## Calculated density of states near the Fermi level and surface energy of films that contain tin

The table lists the density of states near the Fermi level and surface energy of 13 films that contain tin, calculated with PBE in VASP.

| crystal | crystal structure | film | DOS within 0.2 eV of the Fermi level (states/eV per atom) | surface energy (J/m²) |
|---|---|---|---|---|
| ZrSn2(010) | Fddd | 7.3 Å | 0.53 | 1.0 |
| Ni2CuSn(100) | Ama2 | 6.5 Å | 0.71 | 1.1 |
| LiAuSn(10-10) | P6_3/mmc | 8.2 Å | 0.31 | 0.9 |
| Ti2SiSn(100) | Pmn2_1 | 7.6 Å | 0.79 | 1.4 |
| LaCu2Sn2(100) | P4/nmm | 9.0 Å | 0.56 | 0.9 |
| Cu2AuPdSn2(100) | I4mm | 6.0 Å | 0.41 | 0.8 |
| PtSn3Te8(10-10) | P-3m1 | 3.7 Å | 0.25 | 0.2 |
| PtSn4(110) | Ccce | 8.5 Å | 0.48 | 0.5 |
| TiCuSn(10-10) | P6_3mc | 7.7 Å | 0.91 | 1.3 |
| Ni3Sn2Sb2(001) | C2/m | 15.5 Å | 0.50 | 0.6 |
| HfCdAu2Sn2(11-20) | R3m | 6.9 Å | 0.67 | 0.9 |
| SnC(11-20) | P3m1 | 5.4 Å | 0.45 | 0.8 |
| Cu3AuSn4(10-10) | P-3m1 | 7.4 Å | 0.55 | 0.7 |

In most cases, the crystals with the higher surface energy also have the higher density of states near the Fermi level. A departure from this pattern appears for LiAuSn(10-10) and Ni3Sn2Sb2(001). The surface energy is higher for LiAuSn(10-10) (0.9 J/m²) than for Ni3Sn2Sb2(001) (0.6 J/m²), yet the density of states near the Fermi level is lower for LiAuSn(10-10) (0.31 states/eV per atom) than for Ni3Sn2Sb2(001) (0.50 states/eV per atom). The same kind of deviation occurs for ZrSn2(010) and LaCu2Sn2(100). ZrSn2(010) shows the higher surface energy of the two, 1.0 J/m² compared with 0.9 J/m². Its density of states near the Fermi level is still lower than that of LaCu2Sn2(100), 0.53 states/eV per atom compared with 0.56 states/eV per atom. The highest density of states near the Fermi level in the table belongs to TiCuSn(10-10), at 0.91 states/eV per atom, and the lowest density of states near the Fermi level to PtSn3Te8(10-10), at 0.25 states/eV per atom.